## Computed density and volume per atom across crystals that contain titanium

Calculations with VASP at the PBEsol+D4 level have now been completed for 8 crystals that contain titanium, and the table gives their density and volume per atom. The mean atomic mass is not a calculated result but follows from the formula.

```
crystal  structure  mean atomic mass (u)  density (g/cm³)  volume per atom (Å³)
TiAl     CsCl type                  37.4              4.0                 15.57
TiPd     CsCl type                  77.1              8.4                 15.20
TiAl       WC type                  37.4              3.9                 15.99
TiPd3        Fm-3m                  91.8             10.5                 14.58
TiC      rock salt                  29.9              5.1                  9.80
Ti3Al        Fm-3m                  42.6              4.4                 16.03
BaTiO3        Amm2                  46.6              6.1                 12.67
TiSi2         Fddd                  34.7              4.2                 13.55
```

Among these crystals, TiPd3 has the highest density (10.5 g/cm³) and TiAl (WC type) the lowest (3.9 g/cm³). Crystals with a higher mean atomic mass mostly have a higher density as well, though not in every case.

For TiAl (CsCl type) and TiC, things go the other way: TiAl (CsCl type) leads in mean atomic mass with 37.4 u against 29.9 u, but its density is lower, at 4.0 g/cm³ compared with 5.1 g/cm³. Volume per atom decides the comparison here: 15.57 Å³ for TiAl (CsCl type) against 9.80 Å³ for TiC. Density is mean atomic mass divided by this volume, so TiAl (CsCl type) ends up less dense even though its atoms are heavier. Taking the 3 crystals that contain aluminium separately, their mean density is 4.1 g/cm³, and that of the others 6.9 g/cm³.